**Electron affinity, minimum direct gap and ionisation energy of films with (001) faces**

Calculations with HSE06@PBE in GPAW were carried out for 8 films with (001) faces. The table lists the resulting electron affinity, minimum direct gap and ionisation energy. The structures were not relaxed in these runs. They had been relaxed earlier with r2SCAN.

```
crystal        crystal structure                     film  electron affinity (eV)  minimum direct gap (eV)  ionisation energy (eV)
CsBaI3(001)                 Pnma                   10.1 Å                    1.51                      4.7                    6.18
MgF2(001)                   Pa-3                    4.9 Å                    2.05                      8.1                   10.13
Al2Ge2O7(001)               C2/c                    4.6 Å                    2.75                      5.2                    7.90
SrCaTe2(001)                   –  13 Å, Ca at the surface                    2.63                      2.7                    5.34
ZrHfO4(001)              P-42_1m                    6.4 Å                    1.65                      5.9                    7.54
Y2HfO5(001)                 Cmcm                   16.1 Å                    1.08                      4.6                    5.60
Cs3HF2(001)                 Immm                   12.8 Å                    0.64                      3.9                    3.91
PbTe(001)              rock salt                   19.3 Å                    3.49                      1.4                    4.83
```

Crystals with a higher ionisation energy generally had a larger minimum direct gap as well. Against the tendency, Al2Ge2O7(001) shows a higher ionisation energy than ZrHfO4(001) (7.90 eV vs. 7.54 eV), while its minimum direct gap is smaller (5.2 eV vs. 5.9 eV).